**Defect formation energy and maximum shift of a host atom of point defects in crystals that contain lead**

The defect formation energy and maximum shift of a host atom shown below were computed for 13 point defects in crystals that contain lead using MACE-MPA-0 in MACE.

```
crystal       crystal structure                                                       defect  defect formation energy (eV)  max. shift of a host atom (Å)
SnPbTe2                    R-3m                            Pb interstitial, cell of 29 atoms                         1.472                            3.0
Sr2GaIn2Pb                 P3m1                            Ga interstitial, cell of 25 atoms                         0.535                            0.7
Ba3HfPb2O9               P4/mmm            Hf-on-Ba antisite (site 2 of 2), cell of 30 atoms                         2.898                            0.6
Sn4Pb2Te3Se3               P2/m  Se-on-Pb antisite (next to 4 Se and 2 Te), cell of 24 atoms                         1.617                            0.4
Mg4PbAs2P2               P4/mmm                            Pb interstitial, cell of 37 atoms                         2.119                            0.3
ScTaPb2O6                  Amm2                   O vacancy (next to 2 Sc), cell of 29 atoms                         4.789                            0.3
Mg4SnPbO8                 F-43m                                 Mg vacancy, cell of 27 atoms                         8.477                            0.2
ZrTiPb2O6                  Imm2                          Ti-on-Zr antisite, cell of 40 atoms                         0.604                            0.2
Cd2Pb3Te2S3                  Cm           Pb-on-Cd antisite (next to 6 Te), cell of 30 atoms                         0.058                            0.1
Pb5Se3S2                   C2/m            Pb-on-Se antisite (site 1 of 2), cell of 30 atoms                         2.459                            0.1
SiPbTeC                       –                   Te-on-Pb antisite, sheet, cell of 36 atoms                         0.120                            0.1
Sr3PbO                    Pm-3m                                 Pb vacancy, cell of 39 atoms                         3.191                            0.1
SnPbO3                      R3c                          Sn-on-Pb antisite, cell of 30 atoms                         0.148                            0.1
```

- In terms of defect formation energy, the table spans from the Pb-on-Cd antisite in Cd2Pb3Te2S3, at 0.058 eV, up to the Mg vacancy in Mg4SnPbO8, at 8.477 eV.
- Knowing the maximum shift of a host atom of a crystal in this set says little about its defect formation energy.
- The mean defect formation energy is 3.351 eV among the 6 crystals that contain oxygen and 1.197 eV among the remaining ones.